**Crystals of space group F222 and their Young's modulus, formation energy, lattice parameter b and minimum optical phonon frequency**

The Young's modulus, formation energy, lattice parameter b and minimum optical phonon frequency of 10 crystals of space group F222 were calculated with SevenNet-l3i5 in SevenNet, and the results are collected in the following table.

| crystal | Young's modulus (GPa) | formation energy (eV/atom) | b (Å) | min. optical phonon at Γ (cm⁻¹) |
|---|---|---|---|---|
| TiTaSi2Ge2 | 200.26 | -0.419 | 8.5558 | 126 |
| TiNbSi4 | 181.41 | -0.570 | 8.2907 | 143 |
| TiWSi2Ge2 | 177.83 | -0.326 | 8.6120 | 111 |
| TiVSi4 | 174.72 | -0.530 | 8.0735 | 130 |
| MoSiGe | 167.08 | -0.267 | 8.5593 | 92 |
| HfTiSi4 | 166.37 | -0.543 | 8.3224 | 129 |
| ScTaGe4 | 144.37 | -0.380 | 8.8434 | 100 |
| TiVGe4 | 135.49 | -0.282 | 8.4921 | 72 |
| Cd2NiAuPb2 | 31.50 | -0.012 | 9.7836 | 30 |
| Cd2AuPtPb2 | 30.47 | -0.165 | 9.6646 | 25 |

The minimum optical phonon frequency ranges from 25 cm⁻¹ for Cd2AuPtPb2 to 143 cm⁻¹ for TiNbSi4. Minimum optical phonon frequency and formation energy are negatively correlated in this set: crystals whose minimum optical phonon frequency is higher mostly have a lower formation energy. Compared with ScTaGe4, TiWSi2Ge2 combines a higher minimum optical phonon frequency (111 cm⁻¹ versus 100 cm⁻¹) with a higher formation energy (-0.326 eV/atom versus -0.380 eV/atom), contrary to the tendency stated above. Whether each of these crystals can actually be made is not established by such calculations. Some are known only on paper.